The table holds 7 crystals that contain nitrogen with their birefringence and elastic constant C12, all calculated with PBEsol using Quantum ESPRESSO 7.5.

| crystal | birefringence, extraordinary less ordinary index | C12 (GPa) |
|---|---|---|
| InB3N4 (P-43m) | 0.00 | 187.7 |
| ScAl5N6 (R3) | 0.06 | 149.0 |
| BeGeN2 (I-42d) | 0.02 | 141.0 |
| ScAlN2 (P3m1) | 0.00 | 126.5 |
| AlGa2N3 (P3m1) | -0.01 | 119.6 |
| ZrNF (half-Heusler) | 0.00 | 102.4 |
| MgSiN2 (I-42d) | 0.07 | 95.8 |

Of all rows, InB3N4 shows the highest elastic constant C12, at 187.7 GPa. The lowest elastic constant C12 belongs to MgSiN2, at 95.8 GPa. There is no clear trend linking the elastic constant C12 to the birefringence across these rows.